### Computed density, formation energy, electronic permittivity and mean nearest-neighbour distance, crystals that contain carbon

The data set covers 6 crystals that contain carbon. Their density, formation energy, electronic permittivity and mean nearest-neighbour distance are computed values, from PBEsol calculations run in the unnamed code.

\begin{tabular}{lrrrrr}
\hline
crystal & structure & density (g/cm³) & formation energy (eV/atom) & electronic relative permittivity & mean nearest-neighbour distance (Å) \\
\hline
In2C3N6 & R-3c & 3.738 & 0.0236 & 4.18 & 1.41 \\
SiC & P6\_3mc & 3.221 & -0.2742 & 7.16 & 1.88 \\
ZnCdC2N4 & R-3m & 4.566 & 0.0389 & 4.82 & 1.49 \\
CaMgC4 & Cmmm & 2.101 & 0.2996 & 4.00 & 1.61 \\
CdHgC2N4 & R-3m & 6.074 & 0.2774 & 5.49 & 1.52 \\
B3PC6N2 & P1 & 3.428 & 0.0122 & 6.71 & 1.59 \\
\hline
\end{tabular}

Across the set, formation energy ranges from -0.2742 eV/atom for SiC to 0.2996 eV/atom for CaMgC4. There is a broad tendency for a higher formation energy to go with a lower electronic permittivity. CdHgC2N4 and In2C3N6 go against this tendency. The formation energy of CdHgC2N4 is higher (0.2774 eV/atom compared with 0.0236 eV/atom), but its electronic permittivity, at 5.49, is higher than the 4.18 of In2C3N6.